**Data for crystals of space group P-3m1: band gaps**

The table below lists the band gaps of 11 crystals of space group P-3m1, as I calculated them with PW91 in FLEUR. For the structures I relied on a prior relaxation with PBE. I did not calculate the mean atomic mass. It follows directly from the formula of each crystal.

```
crystal	mean atomic mass (u)	band gap (eV)
CuAu2Pt3Sn6	146	0.000
ZrHf2O6	60	3.482
Sc2AlN3	26	0.438
CuAu3Sn4	141	0.000
Al3Cu2	42	0.000
YTiAl2O6	29	0.000
Y3C2I	70	0.353
Sc2GaN3	34	0.834
Sc2InN3	41	1.050
Ni2PtSi6	53	0.000
Y2O3	45	4.168
```

The band gap grows steadily as the changing element moves down its group (Sc2AlN3 0.438 eV, Sc2GaN3 0.834 eV, Sc2InN3 1.050 eV). The mean atomic mass and the band gap do not appear to be related in any clear way here. For the crystals that contain oxygen, 3 in all, the band gap averages 2.550 eV, while the others average 0.334 eV.